**Volume per atom and density of crystals that contain lead, calculated values**

The table lists the volume per atom and density of 13 crystals that contain lead, calculated with PBE in CP2K. The mean atomic mass follows from the formula alone and does not depend on the calculations. These calculations do not establish that every listed crystal can be made. Some are known only on paper.

\begin{tabular}{lrrrr}
\hline
crystal & structure & mean atomic mass (u) & volume per atom (Å³) & density (g/cm³) \\
\hline
Si4GeSn2PbC4 & Cm & 56.5 & 17.920 & 5.2 \\
HfSnPb2O6 & P4/mmm & 80.8 & 14.178 & 9.5 \\
ZrHfTi2Pb4O12 & Imm2 & 69.3 & 14.158 & 8.1 \\
Si3Pb3N8 & Pm & 58.4 & 14.530 & 6.7 \\
Zn2GePbO6 & R3 & 50.7 & 11.514 & 7.3 \\
PbO2 & rutile & 79.7 & 14.927 & 8.9 \\
SrZr2PbO6 & I-42m & 57.3 & 14.497 & 6.6 \\
Si2Pb & P3m1 & 87.8 & 26.264 & 5.6 \\
HgPb & R-3m & 203.9 & 29.058 & 11.7 \\
Si2Ge3Pb & Imm2 & 80.2 & 25.281 & 5.3 \\
VPbS3 & cubic perovskite & 70.9 & 20.464 & 5.8 \\
BaPb & Cmcm & 172.3 & 43.125 & 6.6 \\
BaCaTi4Pb2O12 & Amm2 & 48.8 & 13.831 & 5.9 \\
\hline
\end{tabular}

- A higher mean atomic mass is, in most cases, accompanied by a larger volume per atom.
- Compared with Si4GeSn2PbC4, HfSnPb2O6 has a higher mean atomic mass (80.8 u against 56.5 u) but a smaller volume per atom (14.178 Å³ against 17.920 Å³), contrary to the trend.
- ZrHfTi2Pb4O12 and SrZr2PbO6 likewise do not follow the tendency. The mean atomic mass is higher for ZrHfTi2Pb4O12 (69.3 u) than for SrZr2PbO6 (57.3 u), whereas the volume per atom is smaller for ZrHfTi2Pb4O12 (14.158 Å³) than for SrZr2PbO6 (14.497 Å³).
- For the 6 crystals that contain oxygen, the mean volume per atom is 13.851 Å³. The remaining crystals average 25.235 Å³.
- Of the crystals in the table, BaPb has the largest volume per atom (43.125 Å³) and Zn2GePbO6 the smallest volume per atom (11.514 Å³).